## Calculated mean nearest-neighbour distance and surface energy for films that contain palladium

For 6 films that contain palladium, we calculated the mean nearest-neighbour distance and surface energy with PET-OMat-S in UPET 0.3.1, and the results are listed in the table.

<table>
<tr><th>crystal</th><th>crystal structure</th><th>film</th><th>mean nearest-neighbour distance (Å)</th><th>surface energy (J/m²)</th></tr>
<tr><td>NiPdSiGe(100)</td><td>Pmn2_1</td><td>8.4 Å</td><td>2.35</td><td>1.2</td></tr>
<tr><td>PdSbS(001)</td><td>P2_13</td><td>12.5 Å</td><td>2.51</td><td>0.4</td></tr>
<tr><td>NiPdSi2(100)</td><td>P2_1</td><td>4.5 Å</td><td>2.40</td><td>0.7</td></tr>
<tr><td>InNiPdSb(100)</td><td>Pmn2_1</td><td>7.3 Å</td><td>2.57</td><td>0.9</td></tr>
<tr><td>PdSi(100)</td><td>Pnma</td><td>11.1 Å</td><td>2.43</td><td>1.4</td></tr>
<tr><td>Y2Pd2Pb(100)</td><td>P4/mbm</td><td>11.6 Å</td><td>2.91</td><td>1.0</td></tr>
</table>

If you look for a link between surface energy and mean nearest-neighbour distance in these data, you will not find a clear one. The largest mean nearest-neighbour distance in the table belongs to Y2Pd2Pb(100), at 2.91 Å, and the smallest to NiPdSiGe(100), at 2.35 Å.